Band gap and density for crystals of space group Cc that contain oxygen

Each row holds one of 9 crystals of space group Cc that contain oxygen. The columns give the band gap and density, calculated with LDA in VASP 6.6.1.

| crystal | band gap (eV) | density (g/cm³) |
|---|---|---|
| SiO2 | 5.527 | 2.24 |
| Li2SO3 | 4.690 | 2.60 |
| SiGeN2O | 3.961 | 3.80 |
| TiSnO4 | 3.892 | 2.71 |
| HfSnO4 | 3.818 | 3.47 |
| HfSiN2O | 3.634 | 5.63 |
| Ga2O3 | 2.516 | 4.80 |
| ZrWO5 | 2.134 | 7.12 |
| HfWO5 | 1.973 | 8.89 |

Crystals with a higher density mostly have a smaller band gap. This is a tendency, and exceptions occur. Against the trend, the band gap of SiGeN2O is larger than that of TiSnO4, at 3.961 eV against 3.892 eV. This holds although the density of SiGeN2O is higher, at 3.80 g/cm³ against 2.71 g/cm³. Split the table by whether the crystals contain hafnium. The 3 that do have a mean density of 6.00 g/cm³. The others average 3.88 g/cm³. The largest value of the density is 8.89 g/cm³, for HfWO5. The smallest is 2.24 g/cm³, for SiO2.

Volumes calculated with LDA tend to be slightly smaller than measured ones. The densities come out slightly too high as a result.